## A comparison of formation energy and estimated Vickers hardness in crystals of space group Cm that contain phosphorus

For this report, 12 crystals of space group Cm that contain phosphorus were studied. Their formation energy and estimated Vickers hardness, as calculated with SevenNet-0 in SevenNet 0.13.0, are shown in the table.

```
crystal,formation energy (eV/atom),estimated Vickers hardness (GPa)
In6Sb2AsP3,-0.15,2
Ga4InSb4P,-0.15,3
AlGa5Sb5P,-0.17,3
Ga3InSb2AsP,-0.20,3
In6As5P,-0.23,3
GaIn5As5P,-0.24,3
Ga5Sb2AsP2,-0.26,3
Al2In3As2P3,-0.36,4
Ga6SbAsP4,-0.34,4
Al3GaIn2P3N3,-0.41,4
Al6Ga2SbP7,-0.52,5
Al8SbP7,-0.56,5
```

As a rough trend, the formation energy is lower for crystals whose estimated Vickers hardness is higher. The mean formation energy is -0.40 eV/atom for the 5 crystals that contain aluminium and -0.22 eV/atom for the others.